For 8 point defects in crystals that contain magnesium we have calculated the maximum gap near the Fermi level and maximum atomic spin moment with HSE06+D3(BJ), and the runs were done in VASP. The results are tabulated below. The geometries used here come from an earlier relaxation with PBE.

```
crystal	crystal structure	defect	max. gap near the Fermi level (eV)	max. spin moment of an atom (μB)
MgSnP2	P3m1	O-doped, cell of 36 atoms	0.733	0.06
MgZnSe2	P3m1	Sb-doped, cell of 32 atoms	0.952	0.34
MgAlGaO4	R3m	25% N	1.133	0.72
MgTe	zinc blende	3.7% Sb	1.221	0.26
Mg3Se2S	P3m1	Sb-doped, cell of 24 atoms	1.753	0.34
MgZnCl4	–	16.7% Cu, sheet	3.224	0.68
MgSiN2	Pna2_1	25% B	4.282	0.31
Mg3ZnO4	R-3m	Zn vacancy, cell of 31 atoms	4.546	0.25
```

Sorting by maximum gap near the Fermi level does not bring the maximum atomic spin moment into any recognisable order here. For maximum gap near the Fermi level, the extremes are the Zn vacancy in Mg3ZnO4 at 4.546 eV and O-doped MgSnP2 at 0.733 eV, the former being the largest and the latter the smallest in the set.